**Crystals that contain nickel: Fermi velocity, maximum atomic spin moment, density of states near the Fermi level and degree of spin polarisation near the Fermi level**

The table lists the Fermi velocity, maximum atomic spin moment, density of states near the Fermi level and degree of spin polarisation near the Fermi level of 15 crystals that contain nickel, calculated with LDA in VASP 6.6.1. The geometries used here come from relaxations with PBE.

| crystal | mean Fermi velocity (×10⁵ m/s) | max. spin moment of an atom (μB) | DOS within 0.2 eV of the Fermi level (states/eV per atom) | degree of spin polarisation (%) |
|---|---|---|---|---|
| NiAgAuPd (Cm) | 2.70 | 0.4 | 1.005 | 52 |
| FeNi3 (R-3m) | 2.46 | 2.4 | 1.339 | 63 |
| NiCu (C2/m) | 2.34 | 0.2 | 1.082 | 33 |
| CoNi2Pd (P4/mmm) | 2.76 | 1.7 | 1.253 | 66 |
| FeNi3 (Cu3Au type) | 2.85 | 2.8 | 0.850 | 62 |
| Ni3Ru (R-3m) | 2.27 | 0.4 | 1.782 | 27 |
| MnNiPdPt (Pmmm) | 2.73 | 3.4 | 1.084 | 7 |
| MnNiTeSe (P3m1) | 3.88 | 3.4 | 0.588 | 18 |
| NiCuAgPd (Cm) | 2.73 | 0.2 | 0.929 | 37 |
| FeCoNiPt (P4mm) | 2.42 | 2.7 | 1.038 | 56 |
| MnFeNiPd (Pmmm) | 2.66 | 3.3 | 1.179 | 41 |
| CoNi2Ru (F-43m) | 1.43 | 1.6 | 1.970 | 2 |
| Al2CoNi (P4/mmm) | 3.52 | 0.2 | 0.658 | 4 |
| Fe2CoNi (P4/mmm) | 2.06 | 2.6 | 1.345 | 77 |
| MnCoNiPd (Pmm2) | 2.23 | 3.3 | 1.060 | 38 |

No clear link between the maximum atomic spin moment and the degree of spin polarisation near the Fermi level can be seen here. Crystals that contain manganese (4 of them) have an average maximum atomic spin moment of 3.3 μB, and the others one of 1.4 μB.